# Density and formation energy of crystals that contain oxygen

This table holds calculated values of the density and formation energy for 11 crystals that contain oxygen. The calculations were done in SevenNet at the SevenNet-0+D3(BJ) level. The mean atomic mass is simply worked out from the formula, so it is not a result of the calculations.

```
crystal	density (g/cm³)	mean atomic mass (u)	formation energy (eV/atom)
MgO (wurtzite)	2.813	20.2	-2.726
SiGeO4 (C2)	3.006	27.5	-2.254
CuSnH12N2O6 (P-1)	3.144	14.5	-0.933
Na3LiTa2Nb2O12 (Cm)	4.218	40.8	-2.429
MgSnO2 (Cm)	4.265	43.8	-1.857
SrBiAsO6 (P312)	5.981	51.9	-1.643
HfTiSiSnO8 (I-4m2)	6.047	41.8	-2.662
LaScAl4Bi2O12 (P-42m)	7.166	45.1	-2.760
Ba2TaBiO6 (Fm-3m)	7.826	76.1	-2.653
BaSrHf2O6 (Cmmm)	7.907	67.8	-3.504
Ti2SnPb3O9 (Cmmm)	8.461	65.3	-2.092
```

Ti2SnPb3O9 has the highest density of the table, 8.461 g/cm³. At the other end is MgO, with 2.813 g/cm³. There is a general tendency for the mean atomic mass to be higher in crystals whose density is higher. Not every pair follows this. Although Ti2SnPb3O9 has a higher density than Ba2TaBiO6 (8.461 g/cm³ against 7.826 g/cm³), its mean atomic mass is lower (65.3 u against 76.1 u). The lower density of Ba2TaBiO6 comes entirely from the space its atoms occupy. Its volume per atom is 16.14 Å³, whereas for Ti2SnPb3O9 it is 12.82 Å³, and this difference is large enough to offset the heavier atoms of Ba2TaBiO6. The 3 crystals that contain bismuth have a mean density of 6.991 g/cm³, while the others have a mean of 4.983 g/cm³.